### Properties of crystals of three elements: density, heat capacity at 300 K and linear thermal expansion coefficient at 300 K

The table lists the density, heat capacity at 300 K and linear thermal expansion coefficient at 300 K of 15 crystals of three elements, as calculated with PBEsol in VASP.

| crystal | structure | density (g/cm³) | isobaric heat capacity at 300 K (J/(K·mol of atoms)) | linear thermal expansion at 300 K (×10⁻⁶/K) |
|---|---|---|---|---|
| Y3GaN4 | P-4m2 | 5.1 | 20.0 | 3.4 |
| Al4Sb3P | P-43m | 3.9 | 22.4 | 3.8 |
| Mg4TeSe3 | P-43m | 3.4 | 23.2 | 4.7 |
| Ga3BP4 | P-43m | 4.0 | 20.6 | 4.9 |
| Ga3AsP2 | P3m1 | 4.6 | 22.4 | 5.2 |
| Zr2TiC3 | I4/mmm | 6.2 | 18.8 | 6.0 |
| SrCo2Si2 | I4/mmm | 5.5 | 22.5 | 10.7 |
| Mg2AuRh | P4/mmm | 9.2 | 23.8 | 13.5 |
| Ba4Se3S | Pm-3m | 5.0 | 24.8 | 14.1 |
| InNiSn | half-Heusler | 8.4 | 24.9 | 14.6 |
| ScGaCu2 | Heusler | 7.1 | 24.6 | 16.1 |
| LaYSn6 | Fm-3m | 7.6 | 25.8 | 17.9 |
| K4IBr3 | Pm-3m | 2.9 | 26.1 | 42.5 |
| KNa3Br4 | Pm-3m | 3.1 | 26.2 | 44.2 |
| K4I3Br | Pm-3m | 3.1 | 26.3 | 44.9 |

The heat capacity at 300 K ranges from 18.8 J/(K·mol of atoms) for Zr2TiC3 to 26.3 J/(K·mol of atoms) for K4I3Br. Where the linear thermal expansion coefficient at 300 K is larger, the heat capacity at 300 K is usually higher too.

One exception is given by Zr2TiC3 and Al4Sb3P, with values of linear thermal expansion coefficient at 300 K of 6.0 ×10⁻⁶/K and 3.8 ×10⁻⁶/K and values of heat capacity at 300 K of 18.8 J/(K·mol of atoms) and 22.4 J/(K·mol of atoms). Here the crystal with the larger linear thermal expansion coefficient at 300 K, Zr2TiC3, has the lower heat capacity at 300 K. A further exception is given by Ga3AsP2 and Mg4TeSe3: the linear thermal expansion coefficient at 300 K of Ga3AsP2 is larger (5.2 ×10⁻⁶/K against 4.7 ×10⁻⁶/K), yet its heat capacity at 300 K is lower (22.4 J/(K·mol of atoms) against 23.2 J/(K·mol of atoms)). A mean heat capacity at 300 K of 26.2 J/(K·mol of atoms) is found for the 3 crystals that contain bromine. For the others, the mean is 22.8 J/(K·mol of atoms).